Values of volume per atom and effective electron mass are given for 9 crystals of space group P-6m2. They were obtained from r2SCAN+D3(BJ) calculations run in VASP.

| crystal | volume per atom (Å³) | electron mass (mₑ) |
|---|---|---|
| In4Se3S | 28.851 | 0.13 |
| In2SeS | 28.043 | 0.15 |
| Al4PN3 | 17.982 | 0.26 |
| Ga4Te3Se | 28.901 | 0.16 |
| GaInSe2 | 27.014 | 0.13 |
| WMoSe2S2 | 19.150 | 0.59 |
| Al3B5N8 | 11.481 | 1.00 |
| AlSe | 24.859 | 0.68 |
| Al2TeSe | 28.013 | 0.56 |

Crystals with a larger effective electron mass tend to have a smaller volume per atom. A deviation: Ga4Te3Se has effective electron mass 0.16 mₑ and volume per atom 28.901 Å³, while GaInSe2 has effective electron mass 0.13 mₑ and volume per atom 27.014 Å³. Although the effective electron mass of Ga4Te3Se is larger, its volume per atom is larger. The volume per atom is largest for Ga4Te3Se and smallest for Al3B5N8, at 28.901 Å³ and 11.481 Å³ respectively.